**Computed minimum direct gaps of selected crystals of space group Pm**

The following minimum direct gaps of 14 crystals of space group Pm come from calculations I ran in Quantum ESPRESSO with LDA. The geometries come from a prior relaxation with PBEsol. Note on the table: the mean atomic mass is taken from the formula and is not a calculated quantity.

```
crystal       minimum direct gap (eV)  mean atomic mass (u)
Si5PbN8                          1.64                 32.83
HfSi2SnO8                        2.31                 40.11
Zn4Te3Se                         0.69                 90.41
Ga6SbAsP4                        0.34                 61.58
Cd4SeS3                          0.67                 78.10
Cd4Se3S                          0.42                 89.83
Si5GeN8                          4.13                 23.22
Si3Ge3N8                         3.36                 29.59
ZrHfTi2O8                        2.78                 41.12
MgSc2In2CdO8                     1.78                 41.73
YScAl4N6                         1.20                 27.15
ZrWO5                            0.88                 50.72
TaNbO5                           2.41                 50.55
Cd4Te3Se                         0.26                113.93
```

Where the mean atomic mass is higher, the minimum direct gap tends to be smaller. The tendency does not hold for ZrHfTi2O8 and YScAl4N6. Although ZrHfTi2O8 has the higher mean atomic mass, 41.12 u compared with 27.15 u, its minimum direct gap of 2.78 eV is larger than the 1.20 eV of YScAl4N6. Si5GeN8 has the largest minimum direct gap in the table, at 4.13 eV, and Cd4Te3Se the smallest, at 0.26 eV. Taking only the 4 crystals that contain silicon, the mean minimum direct gap is 2.86 eV, compared with 1.14 eV for all other entries.

These results say nothing about whether each crystal can actually be made. Some of them exist only on paper.